# Density of states near the Fermi level and work function across films that contain titanium

Below are the density of states near the Fermi level and work function of 8 films that contain titanium, each calculated with PBE using PySCF. The crystal structures were relaxed beforehand with PBEsol.

```
crystal,crystal structure,film,DOS within 0.2 eV of the Fermi level (states/eV per atom),work function (eV)
TiSi(100),–,"7 Å, Ti at the surface",0.7,3.9
Ti2N(001),I4_1/amd,4.4 Å,0.6,3.3
TiOs(110),CsCl type,8.7 Å,0.7,4.5
HfTiSi2(100),–,"7 Å, Hf at the surface",0.5,3.7
Hf2Ti9In(0001),–,"7 Å, Hf at the surface",1.6,4.2
TiGe2(010),Immm,5.3 Å,0.7,4.0
Ti2HgSn(110),Pmmm,4.8 Å,1.2,4.2
Ti3In(0001),–,"7 Å, In at the surface",2.2,4.1
```

The density of states near the Fermi level is highest for Ti3In(0001) and lowest for HfTiSi2(100), at 2.2 states/eV per atom and 0.5 states/eV per atom respectively. Where the work function is larger, the density of states near the Fermi level is usually higher too. Compare TiOs(110) with Ti3In(0001): TiOs(110) has the larger work function (4.5 eV versus 4.1 eV), but a density of states near the Fermi level (0.7 states/eV per atom) that is lower than that of Ti3In(0001) (2.2 states/eV per atom).